## Calculated product of resistivity and mean free path, electron–phonon coupling constant and mean nearest-neighbour distance of crystals that contain oxygen

Here we report calculated product of resistivity and mean free path, electron–phonon coupling constant and mean nearest-neighbour distance for 14 crystals that contain oxygen. All values come from PBEsol calculations run in the unnamed plane-wave code.

| crystal | resistivity × mean free path (×10⁻¹⁶ Ω m²) | electron–phonon coupling λ | mean nearest-neighbour distance (Å) |
|---|---|---|---|
| La4O (Pm-3m) | 10.361 | 0.946 | 2.7611 |
| TaMoCO (P3m1) | 10.453 | 1.385 | 2.1644 |
| La3SnO (Pm-3m) | 10.766 | 0.613 | 2.7017 |
| RhO2 (rutile) | 11.046 | 0.172 | 1.9393 |
| IrO2 (rutile) | 11.915 | 0.156 | 1.9526 |
| Hf2CO (R-3m) | 12.207 | 0.522 | 2.2580 |
| BaScO3 (cubic perovskite) | 12.682 | 0.370 | 2.2438 |
| Sc3InO (Pm-3m) | 14.508 | 0.278 | 2.3784 |
| BaTaO3 (cubic perovskite) | 14.939 | 0.216 | 2.2038 |
| La3GaO (Pm-3m) | 15.636 | 0.378 | 2.6750 |
| Ca3MgO (Pm-3m) | 17.339 | 0.218 | 2.6621 |
| CoPdO2 (R-3m) | 22.566 | 0.053 | 1.9094 |
| HfMoCO (P3m1) | 22.800 | 0.567 | 2.2105 |
| PdRhO2 (R-3m) | 25.399 | 0.097 | 1.9900 |

The mean nearest-neighbour distance and the electron–phonon coupling constant largely go together in this set: a larger mean nearest-neighbour distance usually comes with a larger electron–phonon coupling constant. The trend does not hold for Ca3MgO and TaMoCO. Although the mean nearest-neighbour distance of Ca3MgO is larger (2.6621 Å versus 2.1644 Å), its electron–phonon coupling constant (0.218) is smaller than that of TaMoCO (1.385). The 3 crystals that contain carbon have a mean electron–phonon coupling constant of 0.825, compared with 0.318 for the rest.